Calculated formation energy, density and mean nearest-neighbour distance of crystals of two elements

The values in the table are not measured but calculated: formation energy, density and mean nearest-neighbour distance for 10 crystals of two elements, obtained with SevenNet-0 in SevenNet 0.13.0.

```
crystal,formation energy (eV/atom),density (g/cm³),mean nearest-neighbour distance (Å)
W7Mo (C2/m),-0.018,17.724,2.7544
Ta2Ni (I4/mcm),-0.265,14.737,2.5792
AgMo3 (Cmmm),0.259,10.147,2.7245
In2Bi (P6/mmm),0.025,8.271,3.2230
NbAs2 (C2/m),-0.536,7.256,2.6294
Al2Ru (CdI2 type),-0.456,5.936,2.6052
LaF3 (Pnma),-4.141,5.547,2.4622
ZnF2 (Pbcn),-2.274,4.755,2.0351
WS3 (P6/mmm),-0.007,4.269,2.3399
Al6C5 (C2/m),0.277,3.009,2.0187
```

In this set, no crystal has a density above that of W7Mo (17.724 g/cm³), and none has one below that of Al6C5 (3.009 g/cm³). On the whole, a higher density goes with a larger mean nearest-neighbour distance in this table. Check Ta2Ni and In2Bi for yourself. Ta2Ni has the higher density (14.737 g/cm³, against 8.271 g/cm³ for In2Bi), yet its mean nearest-neighbour distance (2.5792 Å) is smaller than that of In2Bi (3.2230 Å).